## Maximum atomic spin moment and gap between filled and empty levels calculated for point defects in crystals that contain magnesium

Calculated values of the maximum atomic spin moment and gap between filled and empty levels are reported for 8 point defects in crystals that contain magnesium. All calculations were performed with VASP at the HSE06 level. The geometries used here were obtained from an earlier relaxation with r2SCAN.

| crystal | crystal structure | defect | max. spin moment of an atom (μB) | gap between filled and empty levels (eV) |
|---|---|---|---|---|
| MgTiO3 | – | Mg-on-Ti antisite, sheet, cell of 30 atoms | 0.3 | 0.172 |
| MgCd2Te2Se | P3m1 | Bi-doped, cell of 24 atoms | 0.3 | 0.540 |
| Mg4SiSnO8 | F-43m | 12.5% P | 0.4 | 0.000 |
| MgO | rock salt | Ag-doped, cell of 32 atoms | 0.5 | 0.539 |
| MgInAg2F7 | Imma | Hg-doped, cell of 44 atoms | 0.5 | 0.194 |
| Mg2InSbN4 | Pmn2_1 | Cu-doped, cell of 32 atoms | 0.7 | 1.938 |
| MgZnO2 | Cm | Cu-doped, cell of 32 atoms | 0.8 | 2.895 |
| Mg3BN3 | P6_3/mmc | Fe-doped, cell of 42 atoms | 3.5 | 1.038 |

A larger gap between filled and empty levels is generally accompanied by a larger maximum atomic spin moment, although the trend is not strict. An exception is provided by Bi-doped MgCd2Te2Se and Hg-doped MgInAg2F7: Bi-doped MgCd2Te2Se has the larger gap between filled and empty levels (0.540 eV against 0.194 eV), yet its maximum atomic spin moment is smaller (0.3 μB against 0.5 μB).